The density of states near the Fermi level and net spin moment per atom shown below were not measured but calculated, with PBE in CP2K 2026.2, for 6 films with (110) faces.

| crystal | crystal structure | film | DOS within 0.2 eV of the Fermi level (states/eV per atom) | net moment per atom (μB) |
|---|---|---|---|---|
| Sc2Mn3Pt5Sb5(110) | – | 11 Å, Sc at the surface | 0.32 | 0.82 |
| FeRu(110) | – | 8 Å, Ru at the surface | 1.23 | 1.42 |
| Fe3Ru2(110) | – | 10 Å, Ru at the surface | 1.16 | 1.56 |
| MnFeNi2(110) | Pmmm | 4.2 Å | 0.79 | 2.11 |
| MnO(110) | rock salt | 6.3 Å | 0.41 | 2.47 |
| Fe(110) | – | 8 Å, Fe at the surface | 1.02 | 2.59 |

Sorting the table by net spin moment per atom leaves the values of density of states near the Fermi level in no recognisable order, so the two appear unrelated in this set. Averaged over the 3 crystals that contain manganese, the density of states near the Fermi level is 0.51 states/eV per atom. For all the other crystals, the average is 1.14 states/eV per atom. Reading down the column, we find that the density of states near the Fermi level is highest for FeRu(110), at 1.23 states/eV per atom, and lowest for Sc2Mn3Pt5Sb5(110), at 0.32 states/eV per atom.